Arsenic-doped crystals that contain sulfur: maximum gap near the Fermi level and substitution energy

Values: maximum gap near the Fermi level and substitution energy of 19 arsenic-doped crystals that contain sulfur, obtained from PBEsol calculations run in VASP 6.6.1.

| crystal | crystal structure | defect | max. gap near the Fermi level (eV) | substitution energy (eV) |
|---|---|---|---|---|
| Pb5Te2Se2S | R3m | As-doped, cell of 30 atoms | 0.2 | 1.2 |
| Ge6Te3SeS2 | P1 | As-doped, cell of 24 atoms | 0.3 | 0.7 |
| RuS2 | Pa-3 | As-doped, cell of 24 atoms | 0.4 | 1.4 |
| PtSnS | P2_13 | As-doped, cell of 24 atoms | 0.4 | 0.9 |
| Zr2SN2 | C2/m | As-doped, +2.4% biaxial strain in the (11-20) plane, cell of 35 atoms | 0.4 | 2.7 |
| Ag3SBr | R3 | As-doped, cell of 35 atoms | 0.5 | 1.3 |
| Cd3SeS2 | Cm | As-doped, cell of 36 atoms | 0.5 | 2.1 |
| Cd2SeS | R3m | As-doped, +0.5% biaxial strain in the (0001) plane, cell of 28 atoms | 0.5 | 2.2 |
| SrCu2S2 | I4/mmm | As-doped, cell of 25 atoms | 0.7 | 1.7 |
| Ag5PS4Cl2 | Amm2 | As-doped, cell of 36 atoms | 0.8 | 1.5 |
| CdS | wurtzite | As-doped, cell of 48 atoms | 0.8 | 2.5 |
| Zn3HgS4 | Pm | As-doped, +2% biaxial strain in the (010) plane, cell of 32 atoms | 0.9 | 2.4 |
| In2SeS | – | As-doped, sheet, cell of 32 atoms | 1.1 | 1.9 |
| Zn2SeS | R3m | As-doped, cell of 28 atoms | 1.2 | 2.4 |
| NaInS2 | R-3m | As-doped, cell of 28 atoms | 1.3 | 2.7 |
| Zn3Al2S6 | R3 | As-doped, cell of 33 atoms | 1.3 | 2.6 |
| Mg3TeSeS | Imm2 | As-doped, cell of 30 atoms | 1.5 | 3.0 |
| Ga2S3 | Cc | As-doped, cell of 40 atoms | 1.5 | 2.0 |
| Mg2SeS | P-4m2 | As-doped, cell of 32 atoms | 1.8 | 3.1 |

Broadly, substitution energy and maximum gap near the Fermi level rise together, so a higher substitution energy usually means a larger maximum gap near the Fermi level. As-doped Zr2SN2 goes against this: its substitution energy is higher than that of As-doped In2SeS (2.7 eV against 1.9 eV), yet its maximum gap near the Fermi level is smaller (0.4 eV against 1.1 eV). The maximum gap near the Fermi level ranges from 0.2 eV for As-doped Pb5Te2Se2S to 1.8 eV for As-doped Mg2SeS. All defects are neutral. Energies refer to exchange of atoms with the pure elements.